For this report I calculated the lattice parameter b and lattice parameter c of 6 crystals of space group Fdd2 that contain silicon, using MACE-MPA-0 in MACE, and the results are gathered in the table below. It should be said that the mean atomic mass is taken from the formula and is not an output of the calculations.

| crystal | mean atomic mass (u) | b (Å) | c (Å) |
|---|---|---|---|
| WSiGe | 94.9 | 8.8992 | 8.1558 |
| VSiGe | 50.6 | 8.5479 | 8.1117 |
| MoSiGe | 65.6 | 8.8947 | 8.2326 |
| PdPtSi4 | 69.0 | 12.1197 | 5.6488 |
| TiSiGe | 49.5 | 8.7852 | 8.3965 |
| TaSiGe | 93.9 | 8.9625 | 8.4344 |

- On the whole, crystals with a higher mean atomic mass also have a larger lattice parameter b, although the pattern is not perfect.
- WSiGe and PdPtSi4 are a case where the tendency fails, since WSiGe has the higher mean atomic mass (94.9 u compared with 69.0 u) but a lattice parameter b that is smaller (8.8992 Å compared with 12.1197 Å).
- The lattice parameter b ranges from 8.5479 Å for VSiGe up to 12.1197 Å for PdPtSi4.